## Mean nearest-neighbour distance and formation energy in a set of crystals of two elements

In this example we look at 13 crystals of two elements. For each of them the table gives the mean nearest-neighbour distance and formation energy, all calculated with PET-OMAD-S using UPET.

| crystal | structure | mean nearest-neighbour distance (Å) | formation energy (eV/atom) |
|---|---|---|---|
| Sn3As4 | P6_3/m | 2.6406 | 0.172 |
| CuSe3 | P4/mmm | 2.3842 | 0.095 |
| Ge7C | Pmn2_1 | 2.2310 | 0.298 |
| MoGe | P2_13 | 2.4851 | -0.209 |
| Li13Sn5 | P-3m1 | 2.7747 | -0.432 |
| InSi | I-4m2 | 2.7662 | 0.356 |
| Al3In | P6_3/mmc | 2.8885 | 0.147 |
| Hf3C2 | P6_3/mmc | 2.2309 | -0.782 |
| AuPb2 | I4/mcm | 3.0117 | -0.072 |
| Ti3Al5 | Pmmm | 2.7418 | -0.411 |
| Nb3As | Pm-3n | 2.6217 | -0.385 |
| LiLa3 | Cu3Au type | 3.5191 | -0.002 |
| HfTa | Cmmm | 2.9211 | 0.144 |

Knowing the formation energy of a crystal in this table does not tell us much about its mean nearest-neighbour distance, since the two show no clear relation here. Of all the crystals listed, InSi has the highest formation energy (0.356 eV/atom) and Hf3C2 the lowest (-0.782 eV/atom).